The values in this table were calculated, not taken from elsewhere: band gap and formation energy for 13 crystals that contain oxygen, from PBE+D3(BJ) runs in SIESTA. The mean atomic mass was not a result of the calculations but followed from the formula.

| crystal | structure | mean atomic mass (u) | band gap (eV) | formation energy (eV/atom) |
|---|---|---|---|---|
| PbO | Pbcm | 112 | 1.9 | -1.10 |
| Cs2AgAuO2 | Fmmm | 100 | 1.5 | -0.89 |
| Cd4SO3 | P-43m | 66 | 0.0 | -0.93 |
| Ba2InSbO6 | P4/mmm | 61 | 0.0 | -2.14 |
| CdSnO3 | Pnma | 56 | 0.6 | -1.56 |
| MgSn3O4 | Cm | 56 | 1.1 | -1.46 |
| Ba2NaClO6 | Fm-3m | 43 | 0.6 | -1.56 |
| LaAlO3 | R-3c | 43 | 3.8 | -3.48 |
| Al2GaInO6 | Cm | 33 | 2.0 | -2.26 |
| MgZnO2 | R3m | 30 | 1.6 | -2.10 |
| AlGaO3 | R32 | 29 | 3.8 | -2.48 |
| AlGaO3 | R-3c | 29 | 2.8 | -2.42 |
| CaZnSi2O6 | C2/c | 26 | 4.3 | -2.75 |

There was a general tendency for a higher formation energy to go with a smaller band gap. One exception was PbO: its formation energy was higher than that of Ba2InSbO6 (-1.10 eV/atom against -2.14 eV/atom), yet its band gap was larger (1.9 eV against 0.0 eV). Cs2AgAuO2 and CdSnO3 broke the trend as well: Cs2AgAuO2 had the higher formation energy (-0.89 eV/atom against -1.56 eV/atom), yet its band gap was larger than that of CdSnO3 (1.5 eV against 0.6 eV).